Computed band gap, electron affinity and ionisation energy for films that contain zinc

We calculated the band gap, electron affinity and ionisation energy of 11 films that contain zinc with PBE, using SIESTA, and collected the results in the table. The structures used here come from an earlier relaxation with PBEsol, a different method.

| crystal | crystal structure | film | band gap (eV) | electron affinity (eV) | ionisation energy (eV) |
|---|---|---|---|---|---|
| K4ZnP2(11-20) | R-3m | 11.2 Å | 0.73 | 1.4 | 2.1 |
| BaSrZn2S2O2(010) | Amm2 | 3.9 Å | 3.22 | 1.5 | 4.7 |
| Mg2ZnSnO4(110) | I4mm | 6.5 Å | 1.90 | 2.3 | 4.2 |
| ZnCdTe2(11-20) | R3m | 4.4 Å | 2.53 | 2.8 | 5.3 |
| Zn4CdSe5(100) | I-4m2 | 4.0 Å | 2.51 | 3.2 | 5.7 |
| Zn5TeSe3S(010) | Imm2 | 8.0 Å | 1.87 | 3.3 | 5.2 |
| ZnSiN2(100) | Pna2_1 | 7.9 Å | 2.18 | 3.3 | 5.5 |
| HfZnO3(11-20) | R3c | 10.6 Å | 3.11 | 3.4 | 6.5 |
| MgZn2CdS4(11-20) | P3m1 | 7.8 Å | 2.85 | 3.4 | 6.3 |
| ZnHgSe2(11-20) | P3m1 | 4.1 Å | 2.38 | 3.5 | 5.8 |
| Zn3CdHgS5(11-20) | R3m | 5.9 Å | 2.32 | 3.7 | 6.0 |

The largest electron affinity in the table belongs to Zn3CdHgS5(11-20) (3.7 eV), the smallest to K4ZnP2(11-20) (1.4 eV). Crystals with a larger electron affinity mostly have a higher ionisation energy as well. An exception is Zn3CdHgS5(11-20): its electron affinity is larger than that of HfZnO3(11-20) (3.7 eV against 3.4 eV), yet its ionisation energy is lower (6.0 eV against 6.5 eV).